# Computed volume per atom, density and density of states near the Fermi level of selected crystals that contain carbon

Listed here are the volume per atom, density and density of states near the Fermi level of 10 crystals that contain carbon, as obtained from revPBE calculations run in SIESTA 5.4.2.

| crystal | structure | volume per atom (Å³) | density (g/cm³) | DOS within 0.2 eV of the Fermi level (states/eV per atom) |
|---|---|---|---|---|
| TiWCN | R3m | 10.34 | 10.3 | 0.34 |
| Ti5C2N3 | C2/m | 9.97 | 5.1 | 0.36 |
| TiTaC2 | R-3m | 10.84 | 9.7 | 0.30 |
| TiVCN | R3m | 9.51 | 5.4 | 0.44 |
| Lu2MgC2 | P-3m1 | 15.67 | 8.4 | 0.05 |
| MgNi3C | Pm-3m | 11.40 | 6.2 | 0.92 |
| WC | WC type | 10.63 | 15.3 | 0.14 |
| TiNbCN | R3m | 10.68 | 6.5 | 0.36 |
| Nb5C2N3 | C2/m | 11.18 | 7.9 | 0.44 |
| TiTaCN | R3m | 10.69 | 9.9 | 0.35 |

The density of states near the Fermi level ranges from 0.05 states/eV per atom for Lu2MgC2 to 0.92 states/eV per atom for MgNi3C. Crystals with a higher density of states near the Fermi level mostly have a lower density. The tendency does not hold for TiWCN and Lu2MgC2. With 0.34 states/eV per atom against 0.05 states/eV per atom, TiWCN has the higher density of states near the Fermi level, but with 10.3 g/cm³ against 8.4 g/cm³, its density is higher. Along TiVCN 0.44 states/eV per atom, TiNbCN 0.36 states/eV per atom, TiTaCN 0.35 states/eV per atom, where only one element moves down its group, the density of states near the Fermi level falls step by step.

revPBE usually gives volumes slightly larger than measured, and so densities slightly too low.